The table below gives the mean nearest-neighbour distance, density of states near the Fermi level, work function and surface energy of 12 films with (110) faces, all calculated with r2SCAN in the unnamed code.

```
crystal        crystal structure    film  mean nearest-neighbour distance (Å)  DOS within 0.2 eV of the Fermi level (states/eV per atom)  work function (eV)  surface energy (J/m²)
VO2(110)                  rutile   6.4 Å                                 1.80                                                       0.16                 5.6                    0.3
AlNi(110)              CsCl type   8.1 Å                                 2.43                                                       0.47                 4.8                    1.8
AlRh(110)              CsCl type   4.2 Å                                 2.53                                                       0.54                 4.8                    2.2
TaAlCu2(110)              P4/mmm  10.1 Å                                 2.54                                                       0.55                 4.4                    2.0
Ru(110)                      fcc   8.0 Å                                 2.55                                                       1.07                 4.3                    2.9
Sc5NiAg4(110)             P4/mmm   4.6 Å                                 2.68                                                       1.00                 3.4                    1.2
SrCu2Sb2(110)             P4/nmm   9.0 Å                                 2.72                                                       0.42                 4.1                    0.7
ZrOs(110)              CsCl type  11.6 Å                                 2.77                                                       0.61                 4.4                    2.6
Li(110)                      bcc   9.7 Å                                 2.93                                                       0.47                 3.3                    0.5
InSn(110)                 P4/mmm   9.4 Å                                 3.11                                                       0.51                 4.2                    0.5
In(110)                   I4/mmm   9.7 Å                                 3.30                                                       0.44                 4.1                    0.4
Ra(110)                      bcc  10.7 Å                                 4.50                                                       0.96                 2.3                    0.3
```

The mean nearest-neighbour distance is largest for Ra(110) and smallest for VO2(110), the two values being 4.50 Å and 1.80 Å. Crystals with a larger mean nearest-neighbour distance tend to have a smaller work function, although the relation is not strict. The tendency does not hold for InSn(110) and Sc5NiAg4(110). With a mean nearest-neighbour distance of 3.11 Å, InSn(110) exceeds Sc5NiAg4(110) (2.68 Å), while its work function of 4.2 eV is larger than the 3.4 eV of Sc5NiAg4(110). Another exception concerns In(110) and Li(110). Of the two, In(110) has the larger mean nearest-neighbour distance, 3.30 Å as opposed to 2.93 Å, whereas its work function is larger: 4.1 eV for In(110) and 3.3 eV for Li(110).